Calculations with PW91 in VASP gave the Fermi velocity and maximum atomic spin moment of 9 crystals of space group Pmm2, which are collected in the table below. Relaxation of the crystal structures had been carried out beforehand with PBE.

\begin{tabular}{lrr}
\hline
crystal & mean Fermi velocity (×10⁵ m/s) & max. spin moment of an atom (μB) \\
\hline
MnCuAuPt & 7.1 & 3.77 \\
FeCuAuPt & 3.5 & 3.00 \\
ZnFeNiAu & 2.6 & 2.72 \\
ZnFeNiAg & 2.9 & 2.68 \\
ZnCdFeNi & 3.3 & 2.59 \\
MgZnFeNi & 3.5 & 2.53 \\
CoCuAuPt & 2.7 & 1.88 \\
NiCuAuPt & 2.6 & 0.52 \\
CuAuPtRu & 2.3 & 0.41 \\
\hline
\end{tabular}

Of the crystals in the table, MnCuAuPt had the largest maximum atomic spin moment, at 3.77 μB, and CuAuPtRu the smallest, at 0.41 μB. The table showed a tendency for the maximum atomic spin moment to be larger in crystals where the Fermi velocity was higher. One exception was MgZnFeNi, whose Fermi velocity of 3.5 ×10⁵ m/s was higher than the 2.6 ×10⁵ m/s of ZnFeNiAu, while its maximum atomic spin moment, 2.53 μB, was smaller than that of ZnFeNiAu, 2.72 μB.